The table below lists the mean nearest-neighbour distance, density and shear modulus of 15 crystals of space group Pmm2, calculated with PET-OMAD-S in UPET. Unlike the other columns, the mean atomic mass is not a result of the calculations but is obtained from the formula of each crystal.

| crystal | mean nearest-neighbour distance (Å) | density (g/cm³) | shear modulus (GPa) | mean atomic mass (u) |
|---|---|---|---|---|
| Cu6SnSb | 2.601 | 9.21 | 33.78 | 78 |
| TaNb3P4 | 2.516 | 7.79 | 97.21 | 73 |
| Nb2AsP | 2.551 | 7.39 | 83.85 | 73 |
| HfTi3Si2Ge2 | 2.623 | 6.92 | 40.73 | 65 |
| GaInBiAs | 2.608 | 6.53 | 18.17 | 117 |
| GaSb3As3P | 2.584 | 6.09 | 26.76 | 86 |
| GaInSbAs | 2.580 | 5.58 | 24.64 | 95 |
| Al2GaInSb4 | 2.673 | 4.98 | 24.74 | 91 |
| AlIn3Sb2P2 | 2.578 | 4.97 | 23.49 | 85 |
| Si2SnC | 2.113 | 4.46 | 28.58 | 47 |
| Ti2Al5Mo | 2.683 | 4.43 | 72.18 | 41 |
| Ti2NbAl5 | 2.731 | 4.26 | 71.78 | 40 |
| Al4BiSbP2 | 2.480 | 4.17 | 29.56 | 63 |
| Al4Sb2AsP | 2.485 | 3.78 | 32.45 | 57 |
| SrCaAsI | 2.913 | 3.17 | 3.13 | 82 |

Crystals with a higher mean atomic mass tend to have a lower shear modulus, although the trend is not without exceptions. An exception is TaNb3P4. Its mean atomic mass (73 u) is higher than that of Si2SnC (47 u), yet its shear modulus, 97.21 GPa, is higher than the 28.58 GPa of Si2SnC. A further exception concerns Nb2AsP and Al4Sb2AsP: Nb2AsP has the higher mean atomic mass (73 u against 57 u), yet its shear modulus is higher than that of Al4Sb2AsP (83.85 GPa against 32.45 GPa). The mean shear modulus is 84.28 GPa for the 3 entries that contain niobium and 29.85 GPa for all other entries.